### Electron affinity, minimum direct gap and ionisation energy across films that contain tin

Here are 6 films that contain tin, each with its electron affinity, minimum direct gap and ionisation energy. The numbers come from calculations with vdW-DF-C09, run in SIESTA. The atomic positions and cells come from an earlier relaxation with PBEsol.

| crystal | crystal structure | film | electron affinity (eV) | minimum direct gap (eV) | ionisation energy (eV) |
|---|---|---|---|---|---|
| SnPb3Te2Se2(100) | C2/m | 14.4 Å | 3.54 | 0.386 | 3.93 |
| SnC(10-10) | P6_3mc | 9.2 Å, H-capped | 2.54 | 1.982 | 4.52 |
| CdSnP2(11-20) | R3m | 8.3 Å | 4.48 | 0.653 | 5.05 |
| ScAuSn(110) | half-Heusler | 4.5 Å | 3.59 | 0.440 | 3.99 |
| NaSnN(11-20) | P6_3mc | 8.3 Å | 2.58 | 0.648 | 3.23 |
| Ba2SnPbO6(100) | – | 9 Å, O at the surface | 5.42 | 0.443 | 5.76 |

In most cases, the crystals with the higher ionisation energy also show the larger electron affinity. Compare SnC(10-10) with SnPb3Te2Se2(100). The ionisation energy is 4.52 eV for SnC(10-10) and 3.93 eV for SnPb3Te2Se2(100). The electron affinity is 2.54 eV for SnC(10-10) and 3.54 eV for SnPb3Te2Se2(100). So SnC(10-10) has the higher ionisation energy but the smaller electron affinity. Ba2SnPbO6(100) has the largest electron affinity in the table. The smallest belongs to SnC(10-10).